### Density, formation energy and mean nearest-neighbour distance of crystals of space group Pm

The table below lists density, formation energy and mean nearest-neighbour distance for 16 crystals of space group Pm, calculated with rev-vdW-DF2 in VASP. The mean atomic mass is not a calculated result. It follows directly from the formula.

```json
[
  {"crystal": "Re2W2Te7Se", "density (g/cm³)": 9.4, "mean atomic mass (u)": 142.7, "formation energy (eV/atom)": -0.064, "mean nearest-neighbour distance (Å)": 2.675},
  {"crystal": "Hg3SnTeSe3", "density (g/cm³)": 7.6, "mean atomic mass (u)": 135.6, "formation energy (eV/atom)": -0.099, "mean nearest-neighbour distance (Å)": 2.715},
  {"crystal": "GeSeS", "density (g/cm³)": 4.8, "mean atomic mass (u)": 61.2, "formation energy (eV/atom)": -0.216, "mean nearest-neighbour distance (Å)": 2.483},
  {"crystal": "B2PN", "density (g/cm³)": 2.2, "mean atomic mass (u)": 16.7, "formation energy (eV/atom)": -0.282, "mean nearest-neighbour distance (Å)": 1.559},
  {"crystal": "W4Te5S3", "density (g/cm³)": 8.5, "mean atomic mass (u)": 122.5, "formation energy (eV/atom)": -0.306, "mean nearest-neighbour distance (Å)": 2.588},
  {"crystal": "Sn4Te2Se3S2O", "density (g/cm³)": 5.7, "mean atomic mass (u)": 87.3, "formation energy (eV/atom)": -0.388, "mean nearest-neighbour distance (Å)": 2.598},
  {"crystal": "Hf2Mo2Te7Se", "density (g/cm³)": 7.8, "mean atomic mass (u)": 126.8, "formation energy (eV/atom)": -0.498, "mean nearest-neighbour distance (Å)": 2.752},
  {"crystal": "SnPb7Se6S2", "density (g/cm³)": 7.7, "mean atomic mass (u)": 131.7, "formation energy (eV/atom)": -0.572, "mean nearest-neighbour distance (Å)": 2.991},
  {"crystal": "ZnSnS2", "density (g/cm³)": 4.2, "mean atomic mass (u)": 62.1, "formation energy (eV/atom)": -0.573, "mean nearest-neighbour distance (Å)": 2.382},
  {"crystal": "InB3N4", "density (g/cm³)": 4.8, "mean atomic mass (u)": 25.4, "formation energy (eV/atom)": -0.587, "mean nearest-neighbour distance (Å)": 1.566},
  {"crystal": "Sn4Te2Se3O3", "density (g/cm³)": 5.8, "mean atomic mass (u)": 84.6, "formation energy (eV/atom)": -0.619, "mean nearest-neighbour distance (Å)": 2.399},
  {"crystal": "Mo2TeSe2S", "density (g/cm³)": 6.7, "mean atomic mass (u)": 84.9, "formation energy (eV/atom)": -0.642, "mean nearest-neighbour distance (Å)": 2.530},
  {"crystal": "NbSn3S8", "density (g/cm³)": 4.3, "mean atomic mass (u)": 58.8, "formation energy (eV/atom)": -0.644, "mean nearest-neighbour distance (Å)": 2.528},
  {"crystal": "W3MoTe2SeS5", "density (g/cm³)": 7.7, "mean atomic mass (u)": 95.2, "formation energy (eV/atom)": -0.694, "mean nearest-neighbour distance (Å)": 2.474},
  {"crystal": "HfPtTeSe3", "density (g/cm³)": 8.6, "mean atomic mass (u)": 123.0, "formation energy (eV/atom)": -0.734, "mean nearest-neighbour distance (Å)": 2.588},
  {"crystal": "TaMoS4", "density (g/cm³)": 6.1, "mean atomic mass (u)": 67.5, "formation energy (eV/atom)": -1.112, "mean nearest-neighbour distance (Å)": 2.431}
]
```

SnPb7Se6S2 has the largest mean nearest-neighbour distance here, at 2.991 Å, and B2PN the smallest, at 1.559 Å. Broadly, a higher mean atomic mass comes with a larger mean nearest-neighbour distance in this table, although the pattern is not strict.

The tendency does not hold for Sn4Te2Se3O3 and NbSn3S8. Although Sn4Te2Se3O3 has the higher mean atomic mass, 84.6 u compared with 58.8 u, its mean nearest-neighbour distance of 2.399 Å is smaller than the 2.528 Å of NbSn3S8. Re2W2Te7Se likewise does not follow the pattern when set beside Hf2Mo2Te7Se. With 142.7 u against 126.8 u, its mean atomic mass is higher, while its mean nearest-neighbour distance is smaller: 2.675 Å for Re2W2Te7Se and 2.752 Å for Hf2Mo2Te7Se.